**Films with (11-20) faces: ionisation energy, band gap and electron affinity**

LDA calculations in SIESTA give the ionisation energy, band gap and electron affinity of the 10 films with (11-20) faces listed here. The crystal structures come from an earlier relaxation with PBEsol.

| crystal | crystal structure | film | ionisation energy (eV) | band gap (eV) | electron affinity (eV) |
|---|---|---|---|---|---|
| LiTaO3(11-20) | R3c | 5.1 Å | 6.59 | 3.782 | 2.807 |
| ZnHgS2(11-20) | P3m1 | 5.9 Å | 5.97 | 2.096 | 3.870 |
| AlB3N4(11-20) | P3m1 | 5.4 Å | 5.81 | 2.404 | 3.409 |
| InN(11-20) | wurtzite | 3.5 Å | 5.76 | 1.250 | 4.512 |
| Zn2TeS(11-20) | R3m | 8.1 Å | 5.68 | 2.058 | 3.625 |
| SiGe(11-20) | wurtzite | 5.9 Å, H-capped | 5.19 | 2.143 | 3.048 |
| In3SbAs2(11-20) | P3m1 | 8.8 Å | 4.89 | 0.805 | 4.083 |
| Si2GeSn(11-20) | P3m1 | 8.1 Å, H-capped | 4.83 | 1.396 | 3.434 |
| Si3Ge2Sn(11-20) | P3m1 | 8.0 Å, H-capped | 4.64 | 1.120 | 3.516 |
| Ge(11-20) | P6_3/mmc | 10.0 Å, H-capped | 4.53 | 1.131 | 3.395 |

Crystals with a higher ionisation energy mostly have a larger band gap as well. InN(11-20) and SiGe(11-20) run against this: InN(11-20) has the higher ionisation energy (5.76 eV against 5.19 eV), yet its band gap is smaller (1.250 eV against 2.143 eV). The 4 crystals that contain germanium have a mean ionisation energy of 4.80 eV, the others one of 5.78 eV. LiTaO3(11-20) has the highest ionisation energy, 6.59 eV, and Ge(11-20) the lowest, 4.53 eV.